This table holds calculated net spin moments per atom for 7 crystals of space group I-4m2. I ran the calculations in GPAW at the r2SCAN level. No calculation was needed for the mean atomic mass, since the formula fixes it.

```
crystal    mean atomic mass (u)  net moment per atom (μB)
TiNbO4                    34.13                     0.123
TiTaO4                    48.80                     0.135
TiVO4                     27.13                     0.167
NbVO4                     34.64                     0.328
NbCrO4                    34.82                     0.500
SrMnCuAs2                 71.19                     0.800
SrMnAuAs2                 97.87                     0.825
```

Of the crystals listed, SrMnAuAs2 has the largest net spin moment per atom (0.825 μB) and TiNbO4 the smallest net spin moment per atom (0.123 μB). In most pairs of crystals, the one with the larger net spin moment per atom also has the higher mean atomic mass. I note NbVO4 and TiTaO4 as one departure from the rule. The net spin moment per atom of NbVO4 (0.328 μB) is larger than that of TiTaO4 (0.135 μB), and still its mean atomic mass, 34.64 u, is lower than 48.80 u.